# Single layers that contain sulfur: band gap, mean nearest-neighbour distance and in-plane Young's modulus

Below are 10 single layers that contain sulfur. For each, the band gap, mean nearest-neighbour distance and in-plane Young's modulus are given. The values come from PBEsol calculations in VASP.

```
crystal  band gap (eV)  mean nearest-neighbour distance (Å)  in-plane Young's modulus (N/m)
Al2TeS            0.94                               2.4903                            67.0
AlInSeS           2.06                               2.4844                            63.3
NbS2I2            1.43                               2.4673                            40.5
GeSnS2            1.25                               2.4614                            32.8
Re2SeS3           0.00                               2.4023                           113.8
NbS2Br2           1.57                               2.3780                            47.4
VS2               0.00                               2.3324                            97.1
NbS2Cl2           1.63                               2.3133                            54.6
SiSnCS            0.77                               2.0068                            64.6
SiGeCS            0.55                               1.9641                            93.5
```

The in-plane Young's modulus is highest for Re2SeS3, 113.8 N/m, and lowest for GeSnS2, 32.8 N/m. The band gap and the in-plane Young's modulus tend to move in opposite directions. A larger band gap usually comes with a lower in-plane Young's modulus.

Compare AlInSeS and GeSnS2. The band gap of AlInSeS is larger: 2.06 eV against 1.25 eV. But its in-plane Young's modulus is higher: 63.3 N/m against 32.8 N/m. Of the crystals listed, 3 contain niobium. Mean in-plane Young's modulus: 47.5 N/m. Mean for the remainder: 76.0 N/m.